Using VASP, the band gaps were calculated at the G0W0@r2SCAN level for 7 crystals of space group I-4m2, and the values are summarised in the following table. The geometries were taken from earlier relaxations performed with r2SCAN. It should be borne in mind that the mean atomic mass is determined by the formula and not by the calculations.

| crystal | mean atomic mass (u) | band gap (eV) |
|---|---|---|
| AlGa2P3 | 43 | 2.284 |
| In3SbP2 | 88 | 0.518 |
| AlGa2Sb3 | 89 | 1.295 |
| Ga3As2P | 65 | 1.971 |
| In3AsP2 | 80 | 0.926 |
| In3As2P | 88 | 0.625 |
| AlGa2As3 | 65 | 1.947 |

Broadly speaking, the band gap and the mean atomic mass move in opposite directions: where the former is larger, the latter is usually lower. AlGa2Sb3 and In3SbP2 depart from this pattern: with 1.295 eV against 0.518 eV, AlGa2Sb3 has the larger band gap, yet its mean atomic mass of 89 u is higher than the 88 u found for In3SbP2.

The band gap diminishes with each step down the group in the series AlGa2P3 2.284 eV, AlGa2As3 1.947 eV, AlGa2Sb3 1.295 eV, in which all other elements are kept the same. Averaged over the 3 crystals that contain indium, the band gap is 0.690 eV. For the other crystals the mean is 1.874 eV.